## Net spin moment per atom, volume per atom and formation energy for a set of crystals that contain iron

Below are net spin moment per atom, volume per atom and formation energy for 15 crystals that contain iron. These are calculated values, obtained with PBE in VASP.

```
crystal                net moment per atom (μB)  volume per atom (Å³)  formation energy (eV/atom)
La2CdFe2 (Pbam)                             0.6                  23.7                      -0.004
Sc4FeAu9Si7 (P-6)                           0.2                  18.0                      -0.338
Fe2SiSn2 (Cmce)                             0.7                  16.3                       0.089
Zr3Fe2Si3 (Cmcm)                            0.0                  15.7                      -0.801
LaIn2Fe4Ni5 (P4/mbm)                        1.0                  14.6                      -0.087
Hf2FeNi3 (P6_3/mmc)                         0.0                  13.7                      -0.399
NbCrFe (Cm)                                 0.0                  13.5                      -0.073
BaFe3Ni6P5 (P6_3/mmc)                       0.0                  13.2                      -0.626
Fe8Co5Pd3 (Cmm2)                            2.0                  12.5                       0.013
MnAlFe2 (Heusler)                           0.5                  11.4                      -0.202
Cr6Fe6C (Fd-3m)                             0.3                  10.8                       0.120
In2Fe21B6 (Fm-3m)                           1.5                  10.7                      -0.145
Fe4C (Pm-3m)                                1.6                  10.7                       0.098
V6Mn2Fe9B5 (Cm)                             0.2                  10.3                      -0.251
Mn4FeC2 (P1)                                0.0                   9.1                      -0.028
```

In this table the volume per atom and the formation energy show no clear relation. The mean volume per atom is 10.2 Å³ for crystals that contain carbon, of which there are 3. For the rest it is 14.5 Å³.